For 9 crystals that contain barium, the band gaps were calculated with RPBE using ABINIT 10.8.3, and the results are collected in the table below. All structures were first relaxed with PBE and then used unchanged in the calculations. The mean atomic mass is derived from the formula alone and is included for reference.

```
crystal                    mean atomic mass (u)  band gap (eV)
Ba3Zr2Te3S4 (I4mm)                        92.12           0.00
BaSrZn2Ge2 (P-6m2)                        83.50           0.00
Ba3Zr2HfO9 (P4/mmm)                       61.13           3.28
BaSrZr2O6 (Fm-3m)                         50.34           3.30
BaSrZr2O6 (P4/mmm)                        50.34           3.30
BaSnO3 (cubic perovskite)                 60.81           0.44
BaLaZn2Ge2 (P-6m2)                        92.04           0.00
Ba2HfTiO6 (Fm-3m)                         59.70           2.44
BaZrO3 (cubic perovskite)                 55.31           3.22
```

Although the mean atomic mass of Ba3Zr2HfO9 (61.13 u) is close to that of BaSnO3 (60.81 u), their band gap differs markedly: 3.28 eV against 0.44 eV. Sorting the table by mean atomic mass shows the band gap generally decreasing, with some exceptions.

The tendency does not hold for Ba3Zr2HfO9 and Ba2HfTiO6. The mean atomic mass is 61.13 u for Ba3Zr2HfO9 and 59.70 u for Ba2HfTiO6, while the band gap is 3.28 eV and 2.44 eV respectively, so the band gap of Ba3Zr2HfO9 is larger. For the 6 entries that contain oxygen, the mean band gap comes to 2.66 eV. For all other entries it is 0.00 eV.